**Crystals of space group R3m: band gaps**

For 13 crystals of space group R3m, the table gives the band gaps that Quantum ESPRESSO 7.5 yields at the rVV10 level. We take the crystal structures as relaxed with rev-vdW-DF2 and do not relax them again. The column for mean atomic mass follows directly from each formula and involves no calculation of the crystal.

```
crystal,band gap (eV),mean atomic mass (u)
Si5GeC4,0.000,26
SnPb4TeSe4,0.209,139
Ga2Ge3Te6,0.000,102
TiPbS3,0.000,70
SnBiSbTe4,0.199,137
SiPbBiSb,0.000,142
GePb5C4,0.000,116
GeSe,0.452,76
ZnSnSeS,0.812,74
BN,4.045,12
GeBiSbTe4,0.301,131
GeSb2Te3Se,0.247,111
TiPbTe3,0.000,128
```

We find no clear link between the band gap and the mean atomic mass in this set.